The following table holds 10 crystals of space group C2/m that contain nitrogen. For each of them the Poisson's ratio, bulk modulus, volume per atom and longitudinal speed of sound were calculated with SevenNet-0, and the program used was SevenNet 0.13.0. Keep in mind that such calculations cannot show whether every one of these crystals can be made, and some are known only on paper.

```
crystal,Poisson's ratio,bulk modulus (GPa),volume per atom (Å³),longitudinal speed of sound (km/s)
Sc3Al2N5,0.28,246.56,10.381,10.09
YSc2Al2N5,0.28,207.32,11.177,8.73
Ti3CrN4,0.31,236.21,9.381,8.19
Y2Sc4Al3InN10,0.28,195.78,11.471,8.09
Sc5InN6,0.27,190.94,11.699,8.08
YSc4InN6,0.29,189.16,12.291,7.73
YAl2InN4,0.32,192.11,11.275,7.21
YInN2,0.29,149.51,13.994,5.98
Hf5NbN6,0.37,300.50,11.630,5.72
TaCd2N3,0.40,112.45,12.953,3.89
```

Of all the crystals in the table, YInN2 has the largest volume per atom, 13.994 Å³, and Ti3CrN4 the smallest, 9.381 Å³. Crystals with a larger volume per atom mostly have a lower bulk modulus. Hf5NbN6 and YSc2Al2N5 go against the tendency. Although the volume per atom of Hf5NbN6 is larger (11.630 Å³ versus 11.177 Å³), its bulk modulus is higher than that of YSc2Al2N5 (300.50 GPa versus 207.32 GPa).